Crystals of space group P31m that contain nitrogen: Debye temperature, density, lattice parameter a and shear modulus

Here are 11 crystals of space group P31m that contain nitrogen. We calculated their Debye temperature, density, lattice parameter a and shear modulus with PBEsol, using the unnamed plane-wave code.

```json
[
  {"crystal": "B6PN5", "elastic Debye temperature (K)": 1627.7, "density (g/cm³)": 3.39, "a (Å)": 4.6136, "shear modulus (GPa)": 301.05},
  {"crystal": "Al6AsN5", "elastic Debye temperature (K)": 741.2, "density (g/cm³)": 3.56, "a (Å)": 5.6393, "shear modulus (GPa)": 93.14},
  {"crystal": "B6AsN5", "elastic Debye temperature (K)": 1409.5, "density (g/cm³)": 4.15, "a (Å)": 4.6645, "shear modulus (GPa)": 282.19},
  {"crystal": "Sc3Al3In5BN12", "elastic Debye temperature (K)": 492.6, "density (g/cm³)": 5.22, "a (Å)": 5.7761, "shear modulus (GPa)": 62.37},
  {"crystal": "Ga6As5N", "elastic Debye temperature (K)": 351.1, "density (g/cm³)": 5.51, "a (Å)": 6.6652, "shear modulus (GPa)": 46.13},
  {"crystal": "Ga6AsN5", "elastic Debye temperature (K)": 533.8, "density (g/cm³)": 6.07, "a (Å)": 5.7421, "shear modulus (GPa)": 86.55},
  {"crystal": "AlGa3In2N6", "elastic Debye temperature (K)": 535.4, "density (g/cm³)": 6.10, "a (Å)": 5.6921, "shear modulus (GPa)": 85.39},
  {"crystal": "Zr2TiZn3N6", "elastic Debye temperature (K)": 534.5, "density (g/cm³)": 6.11, "a (Å)": 5.5406, "shear modulus (GPa)": 80.36},
  {"crystal": "AlIn5N6", "elastic Debye temperature (K)": 421.3, "density (g/cm³)": 6.54, "a (Å)": 5.9944, "shear modulus (GPa)": 62.20},
  {"crystal": "In6AsN5", "elastic Debye temperature (K)": 335.5, "density (g/cm³)": 6.75, "a (Å)": 6.3286, "shear modulus (GPa)": 45.27},
  {"crystal": "GaIn5N6", "elastic Debye temperature (K)": 402.3, "density (g/cm³)": 6.85, "a (Å)": 6.0226, "shear modulus (GPa)": 59.90}
]
```

Put the density next to the shear modulus. Mostly, when one goes up, the other goes down. Here's an exception. The density of Zr2TiZn3N6, 6.11 g/cm³, is higher than the 5.51 g/cm³ of Ga6As5N. Even so, the shear modulus of Zr2TiZn3N6 is higher: 80.36 GPa, where Ga6As5N has 46.13 GPa. For the density, the two ends are GaIn5N6 at 6.85 g/cm³ and B6PN5 at 3.39 g/cm³.